### Calculated elastic constant C12, Debye temperature and Poisson's ratio, crystals that contain phosphorus

For 10 crystals that contain phosphorus, the elastic constant C12, Debye temperature and Poisson's ratio were calculated with PET-MAD-S 1.6 using UPET. The results are tabulated below.

\begin{tabular}{lrrrr}
\hline
crystal & structure & C12 (GPa) & elastic Debye temperature (K) & Poisson's ratio \\
\hline
K2Pb2SbP & P3m1 & 15 & 174.85 & 0.2396 \\
Lu4Sb3P & Pm-3m & 17 & 279.31 & 0.1944 \\
Al4As3P & P-4m2 & 25 & 411.70 & 0.2531 \\
In3SbP2 & P3m1 & 38 & 243.32 & 0.3005 \\
GaIn2As2P & P3m1 & 40 & 273.44 & 0.2837 \\
Al2InSbP2 & P3m1 & 42 & 316.17 & 0.2950 \\
Ca2Cu2AsP & P-6m2 & 44 & 405.47 & 0.2124 \\
SrPdP & P6\_3/mmc & 79 & 289.43 & 0.3067 \\
BP & zinc blende & 87 & 1043.70 & 0.1469 \\
Nb5MoP3C3 & P3m1 & 127 & 548.69 & 0.2942 \\
\hline
\end{tabular}

At the top of the range for Debye temperature stood BP with 1043.70 K, and at the bottom stood K2Pb2SbP with 174.85 K. Crystals with a higher elastic constant C12 mostly had a higher Debye temperature as well. SrPdP and Al4As3P were one exception. Although SrPdP had the higher elastic constant C12 (79 GPa, against 25 GPa for Al4As3P), its Debye temperature of 289.43 K was lower than the 411.70 K of Al4As3P. Mean Debye temperature: 253.41 K for the 4 crystals that contain antimony, 495.41 K for the others.

Some of these crystals exist only on paper. Calculations of this kind gave no indication whether all of them can be made.